**Lattice parameter a, minimum direct gap and formation energy for a set of crystals of space group I-42d that contain sulfur**

For 12 crystals of space group I-42d that contain sulfur, the lattice parameter a, minimum direct gap and formation energy were calculated with HSE06 using VASP. The results are collected in the following table.

```
crystal  a (Å)  minimum direct gap (eV)  formation energy (eV/atom)
CuInS2    5.55                     1.33                       -0.63
Cd2SeS    6.01                     1.77                       -0.75
GaCuS2    5.36                     2.20                       -0.72
AgGaS2    5.76                     2.27                       -0.63
MgHgS2    5.77                     2.29                       -0.88
CdZnS2    5.67                     2.59                       -0.84
SnS2      6.03                     3.14                       -0.36
AlAgS2    5.74                     3.18                       -0.89
KGaS2     6.89                     3.77                       -1.11
NaGaS2    6.29                     3.84                       -1.07
GeS2      5.72                     3.95                       -0.37
ZnBeS2    5.16                     4.15                       -1.04
```

Comparing the lattice parameter a with the formation energy across the table reveals no clear pattern. Although the lattice parameter a is almost identical for MgHgS2 and GeS2, at 5.77 Å and 5.72 Å, their formation energy differs markedly: -0.88 eV/atom against -0.37 eV/atom. Of the crystals in the table, KGaS2 has the largest lattice parameter a (6.89 Å) and ZnBeS2 the smallest (5.16 Å).